### A table of crystals that contain carbon with their density and volume per atom

For 7 crystals that contain carbon, the table gives the density and volume per atom. These are calculated values, obtained with MACE-MPA-0+D3(BJ) in MACE. The mean atomic mass is fixed by the composition, so it is given here without any calculation.

| crystal | mean atomic mass (u) | density (g/cm³) | volume per atom (Å³) |
|---|---|---|---|
| Ag2CO3 (P6_3/mmc) | 46.0 | 5.404 | 14.123 |
| H5C9SClO (P-1) | 11.6 | 1.631 | 11.775 |
| Si6GeC7 (I-4m2) | 23.2 | 3.651 | 10.566 |
| SeC2S2N2 (Pnma) | 27.9 | 2.329 | 19.872 |
| BC2N (P222_1) | 12.2 | 3.441 | 5.892 |
| GeC (P-6m2) | 42.3 | 5.658 | 12.421 |
| Al4CO4 (Cmc2_1) | 20.4 | 2.751 | 12.338 |

The volume per atom is largest for SeC2S2N2, at 19.872 Å³, and smallest for BC2N, at 5.892 Å³. If we compare two crystals, the one with the higher mean atomic mass will in most cases also have the larger volume per atom. Ag2CO3 and SeC2S2N2 go against this. Although Ag2CO3 has the higher mean atomic mass of the two (46.0 u and 27.9 u), its volume per atom of 14.123 Å³ is smaller than the 19.872 Å³ of SeC2S2N2.